# Crystals with the rock-salt structure compared by band gaps

Using WC as implemented in FLEUR, we obtain the band gaps of 8 crystals with the rock-salt structure, shown in the table. The structures come from a prior relaxation with r2SCAN. Unlike the other columns, the mean atomic mass comes directly from the formula rather than from the calculations.

| crystal | mean atomic mass (u) | band gap (eV) |
|---|---|---|
| PbSe | 143.09 | 0.269 |
| InP | 72.90 | 0.000 |
| AgCl | 71.66 | 0.713 |
| RbCl | 60.46 | 4.919 |
| GaN | 41.87 | 0.491 |
| KCl | 37.27 | 5.125 |
| NaCl | 29.22 | 5.069 |
| LiCl | 21.20 | 6.249 |

The band gap ranges from 0.000 eV for InP to 6.249 eV for LiCl. Crystals with a larger band gap tend to have a lower mean atomic mass, although the trend is not strict. PbSe departs from this trend: its band gap is larger than that of InP (0.269 eV against 0.000 eV), yet its mean atomic mass is higher (143.09 u against 72.90 u). Separating the 5 crystals that contain chlorine from the rest gives mean values of band gap of 4.415 eV and 0.253 eV, respectively. Along LiCl 6.249 eV, NaCl 5.069 eV, KCl 5.125 eV, RbCl 4.919 eV, one element descends its group, while the band gap follows no consistent direction.